Calculated density, transverse speed of sound, mean nearest-neighbour distance and formation energy of crystals of space group Pmn2_1

Consider the 8 crystals of space group Pmn2_1 in the table below, whose density, transverse speed of sound, mean nearest-neighbour distance and formation energy have been obtained from MACE-MPA-0 calculations run in MACE 0.3.16.

| crystal | density (g/cm³) | transverse speed of sound (km/s) | mean nearest-neighbour distance (Å) | formation energy (eV/atom) |
|---|---|---|---|---|
| NiPtSiGe | 10.1 | 2.317 | 2.3997 | -0.485 |
| PtIrSiGe | 13.0 | 2.376 | 2.4626 | -0.570 |
| PdPtSi2 | 9.9 | 2.554 | 2.4413 | -0.630 |
| ScInN2 | 5.1 | 2.931 | 2.1265 | -0.800 |
| HfTiN | 9.5 | 3.168 | 2.1467 | -1.282 |
| FeCoAs2 | 8.2 | 3.292 | 2.3098 | -0.264 |
| Ti2Ni2SiGe | 6.3 | 3.550 | 2.4276 | -0.764 |
| NbCo2MoSi2 | 7.8 | 3.864 | 2.3758 | -0.622 |

Of all the crystals in the table, NbCo2MoSi2 has the highest transverse speed of sound, 3.864 km/s, and NiPtSiGe the lowest, 2.317 km/s. The density and the transverse speed of sound tend to move in opposite directions: where the density is higher, the transverse speed of sound is usually lower. FeCoAs2 and ScInN2 go against this tendency. FeCoAs2 has the higher density (8.2 g/cm³ against 5.1 g/cm³), yet its transverse speed of sound is higher: 3.292 km/s against 2.931 km/s. The 3 crystals that contain platinum have a mean transverse speed of sound of 2.416 km/s, while the others average 3.361 km/s. It should be kept in mind that such calculations cannot tell us whether every one of these crystals can be made. Some are known only on paper.